The table lists the minimum direct gap, ionisation energy and electron affinity of 12 films that contain zirconium, as calculated at the PBE0@PBE level with GPAW. The calculations were based on structures relaxed in advance with PBEsol.

| crystal | crystal structure | film | minimum direct gap (eV) | ionisation energy (eV) | electron affinity (eV) |
|---|---|---|---|---|---|
| ZrSiO4(100) | I4_1/amd | 9.9 Å | 7.25 | 9.100 | 2.02 |
| ZrGeO4(001) | I4_1/a | 10.5 Å | 6.74 | 9.206 | 2.54 |
| Ca2ZrSnS6(010) | P2_1/c | 7.0 Å | 2.95 | 6.871 | 3.98 |
| ZrS2(010) | P2_1/c | 9.5 Å | 2.78 | 4.961 | 2.53 |
| ZrSiC2(11-20) | P3m1 | 6.6 Å | 1.54 | 4.579 | 3.04 |
| ZrO2(100) | P4_2/nmc | 5.4 Å | 5.15 | 6.272 | 1.13 |
| ZrHfO4(010) | Pc | 15.7 Å | 6.36 | 8.898 | 2.54 |
| ZrGeSO3(001) | – | 10 Å, S at the surface | 3.53 | 6.953 | 3.91 |
| ZrGeSeO3(001) | – | 10 Å, Se at the surface | 2.49 | 5.556 | 3.55 |
| Zr3S2O4(001) | – | 8 Å, S at the surface | 3.87 | 7.679 | 4.28 |
| Zr3Se2O4(001) | – | 8 Å, Se at the surface | 2.98 | 6.720 | 4.15 |
| BaSrZr2O6(100) | I-42m | 5.8 Å | 5.92 | 6.639 | 0.83 |

Among the crystals listed, the minimum direct gap is largest for ZrSiO4(100), at 7.25 eV, and smallest for ZrSiC2(11-20), at 1.54 eV. A higher ionisation energy is, in most cases, accompanied by a larger minimum direct gap.

Not every pair fits. For Ca2ZrSnS6(010) the ionisation energy is 6.871 eV and the minimum direct gap is 2.95 eV. For ZrO2(100) they are 6.272 eV and 5.15 eV. The minimum direct gap of Ca2ZrSnS6(010) is smaller, although its ionisation energy is higher. The mean minimum direct gap is 4.92 eV for the 9 crystals that contain oxygen and 2.42 eV for those that do not.